This table holds calculated surface energy, mean nearest-neighbour distance, ionisation energy and minimum direct gap for 11 films that contain sodium, obtained with PBE in the unnamed code.

\begin{tabular}{lrrrrrr}
\hline
crystal & crystal structure & film & surface energy (J/m²) & mean nearest-neighbour distance (Å) & ionisation energy (eV) & minimum direct gap (eV) \\
\hline
K2NaAlAs2(010) & Ibam & 22.7 Å & 0.160 & 2.8842 & 2.03 & 1.0 \\
Na6BiSb(11-20) & P-6m2 & 5.4 Å & 0.265 & 3.1020 & 2.96 & 0.4 \\
NaLaO2(110) & I4\_1/amd & 6.8 Å & 1.103 & 2.2490 & 3.67 & 2.0 \\
NaCuO2(010) & C2/m & 8.3 Å & 1.596 & 1.8761 & 4.14 & 0.6 \\
Na3LiI4(10-10) & R-3m & 6.5 Å & 0.194 & 2.9051 & 4.37 & 1.9 \\
NaCuCl2(11-20) & P3m1 & 8.1 Å & 0.001 & 2.3605 & 4.59 & 2.1 \\
NaGe2N3(110) & Cmc2\_1 & 15.1 Å & 1.034 & 1.9190 & 4.64 & 2.2 \\
NaBiS2(11-20) & R-3m & 8.1 Å & 0.349 & 2.6372 & 4.87 & 2.1 \\
NaLuSeS(100) & I4\_1md & 11.2 Å & 0.307 & 2.7066 & 5.13 & 2.3 \\
NaNbO3(10-11) & R-3 & 17.9 Å & 0.568 & 1.9803 & 6.51 & 4.0 \\
Na3ScCl6(010) & P2\_1/c & 7.2 Å & 0.211 & 2.5164 & 7.03 & 3.7 \\
\hline
\end{tabular}

For mean nearest-neighbour distance, the extremes were Na6BiSb(11-20) at 3.1020 Å and NaCuO2(010) at 1.8761 Å. Where the surface energy was higher, the mean nearest-neighbour distance was usually smaller. One exception was Na6BiSb(11-20): its surface energy was higher than that of NaCuCl2(11-20) (0.265 J/m² against 0.001 J/m²), yet its mean nearest-neighbour distance was larger (3.1020 Å against 2.3605 Å).